# Computed values of bulk modulus, minimum optical phonon frequency and Debye temperature in crystals of three elements

VASP was used with PBE to calculate bulk modulus, minimum optical phonon frequency and Debye temperature. The calculations cover 10 crystals of three elements. The table below gives the results.

| crystal | structure | bulk modulus (GPa) | min. optical phonon at Γ (cm⁻¹) | elastic Debye temperature (K) |
|---|---|---|---|---|
| CsRbH2 | R-3m | 10.21 | 41.46 | 167 |
| MgZnSe2 | P4/mmm | 65.00 | -33.44 | 325 |
| LiAlC | P6_3/mmc | 72.25 | -106.24 | 688 |
| AlNi3C | Pm-3m | 202.08 | 103.83 | 513 |
| ScHfRu2 | P4/mmm | 168.44 | 108.94 | 360 |
| Sc2InN3 | I4/mmm | 186.00 | 130.06 | 668 |
| Ag4Br3Cl | Pm-3m | 39.69 | 26.02 | 137 |
| Al3NiRu | I4mm | 158.62 | 148.39 | 526 |
| NbAlO4 | I4_1/a | 204.42 | 171.98 | 522 |
| Pb4Se3S | Pm-3m | 47.60 | -52.39 | 200 |

Of all crystals in the table, NbAlO4 has the highest minimum optical phonon frequency, with 171.98 cm⁻¹. LiAlC has the lowest, with -106.24 cm⁻¹. Sorting by minimum optical phonon frequency gives a rough picture of the bulk modulus. Crystals with a higher minimum optical phonon frequency mostly also have a higher bulk modulus. The tendency does not hold for every pair. For CsRbH2, the minimum optical phonon frequency is higher than for LiAlC (41.46 cm⁻¹ and -106.24 cm⁻¹), but the bulk modulus is lower (10.21 GPa and 72.25 GPa). A further exception concerns Al3NiRu and AlNi3C. Of the two, Al3NiRu has the higher minimum optical phonon frequency: 148.39 cm⁻¹ compared with 103.83 cm⁻¹. Yet the bulk modulus of Al3NiRu is lower than that of AlNi3C: 158.62 GPa compared with 202.08 GPa. In the phonon table, a negative frequency is the convention for an imaginary one. Any imaginary frequency indicates that this form of the structure is unstable.